This table covers 15 aluminium-doped crystals. It shows maximum gap near the Fermi level and distance to the site's neighbours. These were computed with PBEsol, using VASP 6.6.1.

| crystal | crystal structure | defect | max. gap near the Fermi level (eV) | mean distance to neighbours (Å) |
|---|---|---|---|---|
| KMgF3 | cubic perovskite | Al-doped, cell of 35 atoms | 6.79 | 1.86 |
| Li2TiGeO5 | P4/nmm | Al-doped, cell of 36 atoms | 3.69 | 1.76 |
| Hf2SiSnO8 | I-4m2 | Al-doped, cell of 48 atoms | 3.31 | 1.75 |
| BaZrO3 | cubic perovskite | Al-doped, cell of 40 atoms | 3.20 | 2.01 |
| ZnWO4 | P2/c | Al-doped, cell of 24 atoms | 2.93 | 1.95 |
| ScGa2InO6 | R3 | Al-doped, cell of 40 atoms | 2.86 | 1.95 |
| Mg3Zn2O5 | R-3m | Al-doped, cell of 40 atoms | 2.29 | 1.98 |
| ZnSe | P6_3mc | Al-doped, cell of 36 atoms | 1.07 | 2.43 |
| SrMg2Sb2 | P-3m1 | Al-doped, cell of 30 atoms | 0.70 | 2.78 |
| ZnCdTe2 | P3m1 | Al-doped, +1.5% biaxial strain in the (0001) plane, cell of 36 atoms | 0.65 | 2.71 |
| Cd2HgS3 | I-4m2 | Al-doped, cell of 30 atoms | 0.56 | 2.29 |
| Sn3N4 | P6_3/m | Al-doped, cell of 28 atoms | 0.56 | 1.89 |
| SiSn | R3m | Al-doped, cell of 30 atoms | 0.31 | 2.53 |
| CdHgS2 | R3m | Al-doped, cell of 28 atoms | 0.31 | 2.30 |
| HfSnS4 | Imma | Al-doped, cell of 24 atoms | 0.25 | 2.45 |

The maximum gap near the Fermi level ranges from 0.25 eV for Al-doped HfSnS4 to 6.79 eV for Al-doped KMgF3. Compare maximum gap near the Fermi level and distance to the site's neighbours. In most cases, the crystal with the larger maximum gap near the Fermi level has the smaller distance to the site's neighbours. The tendency does not hold for Al-doped SrMg2Sb2 and Al-doped CdHgS2. The maximum gap near the Fermi level is 0.70 eV for Al-doped SrMg2Sb2 and 0.31 eV for Al-doped CdHgS2. The distance to the site's neighbours is 2.78 Å for Al-doped SrMg2Sb2 and 2.30 Å for Al-doped CdHgS2, so larger for Al-doped SrMg2Sb2. For the 3 crystals that contain sulfur, the mean maximum gap near the Fermi level comes to 0.37 eV. For all other crystals, it comes to 2.36 eV.